All of the numbers in the following table come from calculations with r2SCAN, run in VASP 6.6.1. They give the mean nearest-neighbour distance and band gap of 14 films that contain tellurium.

| crystal | crystal structure | film | mean nearest-neighbour distance (Å) | band gap (eV) |
|---|---|---|---|---|
| Zn2TeS(11-20) | R3m | 4.0 Å | 2.34 | 3.15 |
| MgZnTe2(11-20) | P3m1 | 8.8 Å | 2.64 | 2.76 |
| ZnCd4Te4Se(11-20) | R3m | 4.5 Å | 2.66 | 2.38 |
| ZnInAgTe3(010) | Cm | 8.9 Å | 2.67 | 1.57 |
| Mg5Te3Se2(100) | C2/m | 9.2 Å | 2.71 | 2.10 |
| Cd5Te4Se(100) | I-4m2 | 4.5 Å | 2.71 | 2.12 |
| ZnHg4Te5(11-20) | R3m | 9.1 Å | 2.73 | 1.11 |
| FePdTe2(10-10) | P-3m1 | 10.3 Å | 2.73 | 0.00 |
| HgCdTe2(11-20) | R3m | 9.4 Å | 2.78 | 1.26 |
| CdHg4Te5(100) | I-4m2 | 6.9 Å | 2.80 | 1.03 |
| CdPb4Te4S(11-20) | R3m | 8.8 Å | 2.90 | 1.31 |
| MgTe(001) | rock salt | 9.0 Å | 2.90 | 1.03 |
| Zr5Te4(110) | I4/m | 15.2 Å | 2.93 | 0.00 |
| RbInTe2(101) | I4/mcm | 11.3 Å | 2.99 | 1.69 |

Of all the crystals listed, RbInTe2(101) has the largest mean nearest-neighbour distance (2.99 Å) and Zn2TeS(11-20) the smallest (2.34 Å). There is a clear inverse trend between the mean nearest-neighbour distance and the band gap. On the whole, the crystals with a larger mean nearest-neighbour distance show a smaller band gap. Not every pair follows the trend, however. RbInTe2(101) has a larger mean nearest-neighbour distance than FePdTe2(10-10), with 2.99 Å compared with 2.73 Å, but its band gap of 1.69 eV is larger than the 0.00 eV of FePdTe2(10-10). Looking only at the mean nearest-neighbour distance, we could hardly tell Cd5Te4Se(100) (2.71 Å) from FePdTe2(10-10) (2.73 Å). Their band gap, on the other hand, is clearly different, with 2.12 eV and 0.00 eV.